Calculations with r2SCAN in the unnamed plane-wave code supplied the elastic constant C13 and transverse speed of sound shown below for 9 crystals of space group I4/mcm.

| crystal | C13 (GPa) | transverse speed of sound (km/s) |
|---|---|---|
| Th2InH4 | 49.4 | 2.560 |
| Th2AlH4 | 52.0 | 2.804 |
| Ta2Ni | 140.1 | 2.563 |
| RuGe2 | 103.5 | 3.003 |
| SrTiO3 | 121.6 | 4.462 |
| Ta2Co | 149.7 | 2.317 |
| Th2GaH4 | 56.2 | 2.655 |
| V2Co | 142.7 | 3.008 |
| CoGe2 | 82.0 | 3.048 |

No consistent connection between the elastic constant C13 and the transverse speed of sound can be seen among these crystals. In the series Th2AlH4 2.804 km/s, Th2GaH4 2.655 km/s, Th2InH4 2.560 km/s, only one element changes, moving down a group, and the transverse speed of sound falls at each step. In this table the highest transverse speed of sound belongs to SrTiO3 (4.462 km/s) and the lowest to Ta2Co (2.317 km/s).